## Poisson's ratio, elastic constant C33 and elastic constant C44 of crystals of space group I-4m2

Below are 10 crystals of space group I-4m2, each with its Poisson's ratio, elastic constant C33 and elastic constant C44 as calculated with PBEsol in the unnamed code.

```
crystal    Poisson's ratio  C33 (GPa)  C44 (GPa)
Ti4CN2                0.28      474.2     127.87
LaTaGe2O8             0.34      413.2      54.33
AlGa2N3               0.26      272.0     158.36
ZnGaCuIr              0.36      238.2      71.22
Ga2CuPSe2             0.29      107.5      47.12
In5As2P3              0.29       87.4      39.39
In5Sb2P3              0.30       77.1      32.47
In5Bi2P3              0.32       70.7      23.75
Cd5Se2S3              0.37       69.1      24.24
LiIn2BiS2             0.33       29.7      17.92
```

Crystals with a higher elastic constant C44 mostly have a higher elastic constant C33 too. Compare AlGa2N3 and Ti4CN2. The elastic constant C44 of AlGa2N3 is higher, 158.36 GPa against 127.87 GPa, but its elastic constant C33 is lower: 272.0 GPa against 474.2 GPa. Some of these crystals exist only on paper, and calculations like these do not tell whether all of them can be made.